The following table holds 11 crystals that contain oxygen together with their band gap and mean nearest-neighbour distance, all calculated by me with PBEsol+D3 in GPAW.

\begin{tabular}{lrrr}
\hline
crystal & structure & band gap (eV) & mean nearest-neighbour distance (Å) \\
\hline
InCuO2 & P6\_3/mmc & 0.39 & 1.9193 \\
CdGeO3 & R-3c & 1.13 & 1.9686 \\
SnO2 & rutile & 1.10 & 2.0539 \\
InO & I4/mmm & 0.67 & 2.1844 \\
BaCaSn2O6 & P4/mmm & 1.43 & 2.1908 \\
Lu2O3 & P-3m1 & 3.85 & 2.2052 \\
Ca3GeO & Pm-3m & 0.00 & 2.5155 \\
Ca3SnO & Pm-3m & 0.00 & 2.5690 \\
Ba3GeO & Pm-3m & 0.00 & 2.8715 \\
Ba3SnO & Pm-3m & 0.00 & 2.9138 \\
Ba3PbO & Pm-3m & 0.00 & 2.9229 \\
\hline
\end{tabular}

In most cases, the crystal with the larger band gap has the smaller mean nearest-neighbour distance. I note an exception in Lu2O3 and InCuO2: Lu2O3 has the larger band gap (3.85 eV, against 0.39 eV for InCuO2), while its mean nearest-neighbour distance of 2.2052 Å is larger than the 1.9193 Å of InCuO2. In the series Ba3GeO 2.8715 Å, Ba3SnO 2.9138 Å, Ba3PbO 2.9229 Å, one element moves down its group and the mean nearest-neighbour distance increases every time.